# Computed distance to the site's neighbours and change in volume per atom for point defects in crystals that contain gallium

The table that follows reports the distance to the site's neighbours and change in volume per atom of 16 point defects in crystals that contain gallium, each calculated with PBEsol in VASP.

| crystal | crystal structure | defect | mean distance to neighbours (Å) | change in volume (%) |
|---|---|---|---|---|
| AlGa3In2N6 | P3m1 | C-doped, cell of 48 atoms | 2.022 | 0.21 |
| Al4GaN5 | R3m | 20% O | 2.100 | 8.94 |
| GaIn5N6 | P31m | Sn-doped, cell of 36 atoms | 2.113 | 0.39 |
| AlGa2PN2 | Cm | 25% Hg | 2.304 | 4.27 |
| Ga6As5P | P3m1 | Si-doped, cell of 36 atoms | 2.347 | 0.22 |
| GaCo3 | P6_3/mmc | Ge-doped, cell of 24 atoms | 2.492 | -0.17 |
| Ga2SbP | P-4m2 | As-doped, cell of 32 atoms | 2.496 | 0.76 |
| Ga2SbAs | R3m | 6.25% Si | 2.519 | 0.26 |
| GaInSbP | Pmm2 | 25% Ge | 2.530 | -3.36 |
| Ga2AsP | R3m | Se-doped, cell of 28 atoms | 2.532 | 1.22 |
| Ga2InSb3 | P3m1 | Zn-doped, cell of 24 atoms | 2.596 | -2.70 |
| Ga4SbAs2P | P3m1 | Se-doped, cell of 32 atoms | 2.601 | 1.43 |
| AlGa4P5 | R3m | 25% Sn | 2.621 | 6.79 |
| Ga2InAs2P | P3m1 | 12.5% Se | 2.643 | 1.07 |
| AlGaIn2SbAs3 | Pmm2 | Pb-doped, cell of 32 atoms | 2.799 | 1.45 |
| Ga | Cmce | Sn-doped, cell of 32 atoms | 2.829 | 1.96 |

The values of the distance to the site's neighbours span from 2.022 Å, found for C-doped AlGa3In2N6, to 2.829 Å, found for Sn-doped Ga. Sorting the crystals by distance to the site's neighbours brings no visible order to their change in volume per atom. Averaged over the 4 crystals that contain nitrogen, the distance to the site's neighbours is 2.135 Å, compared with 2.584 Å for the remaining ones.